Crystals of space group P1: Young's modulus and transverse speed of sound

We calculate the Young's modulus and transverse speed of sound of 9 crystals of space group P1. We use MACE-MPA-0 and run the calculations in MACE. The table below shows the results. The mean atomic mass is not a calculated result. It follows from the formula alone.

```
crystal         Young's modulus (GPa)  mean atomic mass (u)  transverse speed of sound (km/s)
Na2Ga2Si3GeO12                 149.33                    27                               3.9
ZrTiV2O8                       165.69                    31                               3.7
ScTiInSiO7                     137.71                    32                               3.6
BaSrCd2As4O14                   68.81                    44                               2.3
In4AsPO10                      109.08                    45                               2.8
AlGa3InBP6                     101.93                    46                               3.2
Co3Cu2Ag2Rh                    125.71                    78                               2.2
La3Y3TaNbSe14                   44.83                    94                               1.7
GaInAg2TeSe3                    36.14                    96                               1.6
```

Na2Ga2Si3GeO12 has the highest transverse speed of sound in the table, at 3.9 km/s. GaInAg2TeSe3 has the lowest, at 1.6 km/s. Crystals with a higher mean atomic mass mostly have a lower transverse speed of sound. BaSrCd2As4O14 has a mean atomic mass of 44 u and a transverse speed of sound of 2.3 km/s. AlGa3InBP6 has a higher mean atomic mass, 46 u. Its transverse speed of sound, 3.2 km/s, is nonetheless higher. This pair goes against the trend. The mean transverse speed of sound is 3.3 km/s for the 5 crystals that contain oxygen and 2.2 km/s for all others.